For 10 films that contain tantalum, the following table gives the mean nearest-neighbour distance and surface energy as calculated with SevenNet-0 in SevenNet.

| crystal | crystal structure | film | mean nearest-neighbour distance (Å) | surface energy (J/m²) |
|---|---|---|---|---|
| Ta2O5(010) | Pmmn | 19.5 Å | 1.936 | 0.6 |
| TaNb3N4(100) | Imm2 | 7.4 Å | 2.128 | 1.6 |
| ZrTa2C3(010) | Immm | 6.8 Å | 2.220 | 1.7 |
| Zr2Ta3(0001) | R-3m | 4.9 Å | 2.693 | 1.7 |
| TaNbP2(010) | Pmm2 | 14.9 Å | 2.506 | 2.1 |
| TaN(11-20) | WC type | 4.4 Å | 2.108 | 2.1 |
| HfTaCN(11-20) | R3m | 9.5 Å | 2.150 | 2.1 |
| TiTaW2(010) | Cmm2 | 4.5 Å | 2.604 | 2.5 |
| HfTaC2(11-20) | R-3m | 6.3 Å | 2.150 | 2.9 |
| Ta2NbC3(10-10) | P-3m1 | 10.9 Å | 2.130 | 3.1 |

Sorting by surface energy leaves the mean nearest-neighbour distance scattered without a clear pattern.